## Calculated effective hole mass, minimum direct gap and volume per atom of crystals of space group P4mm

Here we look at 6 crystals of space group P4mm. For each of them the table gives the effective hole mass, minimum direct gap and volume per atom, calculated with LAK in VASP.

| crystal | hole mass (mₑ) | minimum direct gap (eV) | volume per atom (Å³) |
|---|---|---|---|
| Li4ZrTiSi2O10 | 1.615 | 3.983 | 10.7 |
| HfTi2Pb3O9 | 0.584 | 2.840 | 13.7 |
| Ti2GePbO6 | 0.771 | 2.749 | 13.8 |
| HfTiPb2O6 | 0.594 | 3.501 | 13.8 |
| Ti2SnPbO6 | 0.588 | 2.362 | 14.0 |
| Ti2SiPbO6 | 0.788 | 1.176 | 14.1 |

The minimum direct gap ranges from 1.176 eV for Ti2SiPbO6 to 3.983 eV for Li4ZrTiSi2O10. Crystals with a larger minimum direct gap tend to have a smaller volume per atom. HfTiPb2O6 and HfTi2Pb3O9 are one example that goes against this tendency. HfTiPb2O6 has the larger minimum direct gap (3.501 eV against 2.840 eV), but its volume per atom is larger: 13.8 Å³ against 13.7 Å³. Consider Ti2SiPbO6 1.176 eV, Ti2GePbO6 2.749 eV, Ti2SnPbO6 2.362 eV. One element is replaced by the next one down the same group, yet the minimum direct gap shows no steady trend along the way.